### Data brief: density and mean nearest-neighbour distance of crystals of space group Amm2 that contain selenium

Below are density and mean nearest-neighbour distance of 8 crystals of space group Amm2 that contain selenium. None of the values is measured. They were computed in the chgnet package with CHGNet 0.3.0. The mean atomic mass column needs no calculation. The formula alone fixes it.

```
crystal     density (g/cm³)  mean atomic mass (u)  mean nearest-neighbour distance (Å)
AuSbSeS               7.927                107.44                                2.675
MnCu2SnSe4            5.295                 77.08                                2.458
CaZrSeO2              4.315                 48.45                                2.337
CaSnSeO2              5.005                 53.95                                2.336
CaTiSeO2              3.915                 39.78                                2.177
CaVSeO2               4.096                 40.40                                2.170
Mg2CrSeO8             3.361                 25.63                                1.734
Mn2SeSO8              3.635                 29.07                                1.669
```

For mean nearest-neighbour distance, AuSbSeS leads with 2.675 Å. Mn2SeSO8 comes last with 1.669 Å. The mean nearest-neighbour distance and the density tend to rise together. Crystals with a larger mean nearest-neighbour distance mostly have a higher density. Compare CaZrSeO2 with CaSnSeO2. The mean nearest-neighbour distance of CaZrSeO2 is larger, at 2.337 Å against 2.336 Å. The density of CaZrSeO2 is lower, at 4.315 g/cm³ against 5.005 g/cm³. This breaks the trend.